**Table: formation energy and lattice parameter c of crystals of space group C2**

We ran vdW-DF-cx calculations in SIESTA 5.4.2 for 11 crystals of space group C2. The table gives the resulting formation energy and lattice parameter c for each of them.

```
crystal      formation energy (eV/atom)   c (Å)
TiMnIr2Br12                       -0.98  6.4032
Zr2Hf2TiWN6                       -1.87  5.4603
MnNiP2S6                          -0.43  6.5966
GaIn2Sb2As                         0.00  7.0278
Zn2Si2As3P                        -0.16  5.5903
HfTaSi2Ge2                        -0.43  5.1023
TiTaSi2Ge2                        -0.44  5.0110
Ba3CaPd2O6                        -2.29  5.4883
ZrTaSi2Ge2                        -0.48  5.1214
LaYAg2W4O16                       -2.44  7.2752
FeNiP2S6                          -0.35  6.4974
```

- Looking at the formation energy column, the values range from -2.44 eV/atom for LaYAg2W4O16 up to 0.00 eV/atom for GaIn2Sb2As.
- For these crystals, the lattice parameter c and the formation energy appear to be unrelated.
- Along TiTaSi2Ge2 -0.44 eV/atom, ZrTaSi2Ge2 -0.48 eV/atom, HfTaSi2Ge2 -0.43 eV/atom, where one element is replaced by the next one down its group, the formation energy does not follow a single direction.